Here we look at 9 point defects in crystals that contain tellurium. Their gap between filled and empty levels and defect formation energy, as listed below, are results of calculations with r2SCAN, performed in VASP 6.6.1.

```
crystal      crystal structure                                                       defect  gap between filled and empty levels (eV)  defect formation energy (eV)
Sc2GeTe4                 I-4m2            Ge-on-Sc antisite (site 2 of 2), cell of 35 atoms                                      0.00                         3.934
Cd6TeSe2S3                  Cm                   Cd vacancy (site 6 of 6), cell of 35 atoms                                      0.00                         3.868
ZnCdTe2                     Cm                   Zn vacancy (site 1 of 2), cell of 31 atoms                                      0.00                         2.724
GaInCu2Te4                 I-4                            In interstitial, cell of 33 atoms                                      0.00                         2.244
SnPb4TeSe4                 R3m                   Pb vacancy (site 2 of 4), cell of 29 atoms                                      0.00                         1.921
In4Te5S                     Cm                   Te vacancy (site 2 of 3), cell of 29 atoms                                      0.80                         1.797
ZnCd3Te2Se2               P3m1  Te-on-Se antisite (next to 3 Cd and 1 Zn), cell of 32 atoms                                      0.56                         0.541
SnPb5Te4S2                  Pm             S-on-Te antisite (site 1 of 4), cell of 24 atoms                                      0.69                        −0.205
AlInCdTe4                  I-4                          Al-on-In antisite, cell of 35 atoms                                      1.89                        −0.209
```

There is a general tendency for the defect formation energy to be lower where the gap between filled and empty levels is larger. The tendency does not hold for every pair. Compare the Te vacancy in In4Te5S and the Te-on-Se antisite in ZnCd3Te2Se2: the Te vacancy in In4Te5S has the larger gap between filled and empty levels (0.80 eV against 0.56 eV), while its defect formation energy is higher (1.797 eV against 0.541 eV). The defect formation energy ranges from −0.209 eV for the Al-on-In antisite in AlInCdTe4 to 3.934 eV for the Ge-on-Sc antisite in Sc2GeTe4.

All defects in this section are neutral. Their energies are given for atoms exchanged with the pure elements.